Minimum optical phonon frequency, maximum zone-centre phonon frequency without LO shift and density for a set of crystals that contain boron

The table lists the minimum optical phonon frequency, maximum zone-centre phonon frequency without LO shift and density of 9 crystals that contain boron, calculated with MACE-MPA-0 in MACE 0.3.16. The mean atomic mass is not a result of the calculations but follows directly from the chemical formula.

| crystal | min. optical phonon at Γ (cm⁻¹) | max. phonon at Γ, no LO shift (cm⁻¹) | mean atomic mass (u) | density (g/cm³) |
|---|---|---|---|---|
| AlInB2N4 (P3m1) | 73.31 | 1091.4 | 27 | 4.832 |
| AlGaB2P4 (P-42m) | 110.78 | 471.1 | 30 | 3.212 |
| GaInB2N4 (Amm2) | 117.49 | 894.5 | 33 | 5.786 |
| Cu6B2C3O3 (Pmm2) | -168.71 | 1640.8 | 35 | 5.433 |
| Cr4AlGaB4 (Cmmm) | 141.05 | 898.2 | 35 | 6.054 |
| ScTaB4 (Pmmm) | 191.54 | 804.5 | 45 | 7.810 |
| GaInBP3 (Cm) | 42.26 | 527.1 | 48 | 4.174 |
| In5BN6 (R3) | 83.52 | 611.1 | 56 | 6.733 |
| Ni6Pb2B (P-62m) | 51.86 | 458.6 | 86 | 10.511 |

Mean atomic mass and density are positively correlated in this set: crystals whose mean atomic mass is higher mostly have a higher density. This does not apply to every pair. GaInBP3 has a higher mean atomic mass than GaInB2N4 (48 u and 33 u) and nevertheless a lower density (4.174 g/cm³ and 5.786 g/cm³). GaInBP3 has heavier atoms than GaInB2N4 but is nonetheless less dense. The reason is the volume per atom, which is 19.114 Å³ for GaInBP3 and 9.406 Å³ for GaInB2N4. The larger volume more than compensates for the heavier atoms. The highest density in the table belongs to Ni6Pb2B (10.511 g/cm³), the lowest density to AlGaB2P4 (3.212 g/cm³). Among the entries, 4 crystals contain gallium. Their mean density is 4.806 g/cm³, against 7.064 g/cm³ for the rest of the table. The table reports imaginary phonon frequencies with a negative sign. Their presence indicates that the structure as given is not a stable one.